The table lists ionisation energy, minimum direct gap and electron affinity for 6 films with (111) faces that contain silicon, calculated with HSE06@PBE in GPAW. The calculations used structures previously relaxed with PBEsol.

```
crystal	crystal structure	film	ionisation energy (eV)	minimum direct gap (eV)	electron affinity (eV)
Mg2Si(111)	antifluorite	7.3 Å	3.666	1.78	2.465
Si(111)	diamond	6.3 Å, H-capped	5.272	2.77	3.196
Si4H(111)	–	13 Å, H-capped, H at the surface	5.096	2.46	3.496
Si4Br(111)	–	13 Å, H-capped, Br at the surface	5.668	2.32	4.197
Si4Cl(111)	–	13 Å, H-capped, Cl at the surface	6.043	2.33	4.547
Si4F(111)	–	13 Å, H-capped, F at the surface	6.912	2.23	5.446
```

Across the table, the ionisation energy ranges from 3.666 eV for Mg2Si(111) to 6.912 eV for Si4F(111). A higher ionisation energy mostly goes with a larger electron affinity in this set. Against the trend, Si(111), although its ionisation energy (5.272 eV) is higher than that of Si4H(111) (5.096 eV), has an electron affinity of 3.196 eV, which is smaller than the 3.496 eV of Si4H(111).